Calculated band gaps of crystals that contain silicon

For 16 crystals that contain silicon, we calculated band gaps with PBE, using Quantum ESPRESSO. The results are given in the following table. Structural relaxation had been done separately, with r2SCAN, prior to the calculations reported here. The mean atomic mass requires no calculation of the crystal. It is obtained from the formula alone. Not every crystal considered here is necessarily one that can be made. The calculations do not decide this, and some of the structures exist only on paper.

\begin{tabular}{lrrr}
\hline
crystal & structure & band gap (eV) & mean atomic mass (u) \\
\hline
Sr3Si6N2O12 & P-3 & 4.70 & 28.3 \\
W2Si3Ge & I4\_1md & 0.00 & 87.4 \\
YScSi2O7 & C2 & 4.74 & 27.5 \\
Hf3Si2 & P4/mbm & 0.00 & 118.3 \\
ZrHfTi2Si6Ge2 & C2 & 0.00 & 56.6 \\
Mg2Si & antifluorite & 0.20 & 25.6 \\
ZrHfTa2Si4 & Pmm2 & 0.00 & 93.0 \\
HfSiC2 & R3m & 1.28 & 57.6 \\
SiO2 & P4\_12\_12 & 5.74 & 20.0 \\
Si7GeSn12 & Pm & 0.00 & 84.7 \\
Si2Ge3Sn2C & Pm & 0.00 & 65.4 \\
Hf3SiO8 & P-43m & 4.39 & 57.6 \\
Tl6SiGeF14 & Cmmm & 3.55 & 72.4 \\
Ba3Si6N2O12 & P-3 & 4.82 & 34.8 \\
Ba2SrSi6N2O12 & P3 & 4.80 & 32.6 \\
NbSiC2 & P6\_3mc & 0.00 & 36.3 \\
\hline
\end{tabular}

- The 6 crystals that contain oxygen have a mean band gap of 4.87 eV, the others one of 0.50 eV.
- When the crystals are compared pairwise, the one with the larger band gap mostly has the lower mean atomic mass.
- An exception is found in Tl6SiGeF14 and NbSiC2. The band gap is 3.55 eV for Tl6SiGeF14 and 0.00 eV for NbSiC2, so Tl6SiGeF14 has the larger band gap, while its mean atomic mass, 72.4 u, is higher than that of NbSiC2, 36.3 u.